Results for crystals of space group I4/mmm that contain oxygen: mean nearest-neighbour distance, density and band gap

The table below lists the mean nearest-neighbour distance, density and band gap of 9 crystals of space group I4/mmm that contain oxygen. All values were calculated with revTPSS in VASP.

```
crystal     mean nearest-neighbour distance (Å)  density (g/cm³)  band gap (eV)
Mg3Zn2O5                                  2.109            4.902          2.174
Rb2K2Br2O                                 2.919            2.930          1.263
Rb2Li2Br2O                                2.596            3.466          2.224
Sr2SiO4                                   2.037            5.224          4.221
Ca2GeO4                                   1.997            4.348          3.324
Sr2PbO4                                   2.209            6.384          1.409
Cs2Rb2Br2O                                2.985            3.456          0.730
Sr2SnO4                                   2.157            5.632          2.871
Sr2ZrO4                                   2.178            5.017          3.261
```

The band gap is largest for Sr2SiO4 (4.221 eV). It is smallest for Cs2Rb2Br2O (0.730 eV). Where the band gap is larger, the mean nearest-neighbour distance is usually smaller. One exception is Sr2ZrO4. Its band gap of 3.261 eV exceeds the 2.174 eV of Mg3Zn2O5, but its mean nearest-neighbour distance (2.178 Å) is larger than that of Mg3Zn2O5 (2.109 Å). A mean band gap of 1.406 eV holds for the 3 crystals that contain bromine. The rest have a mean of 2.877 eV.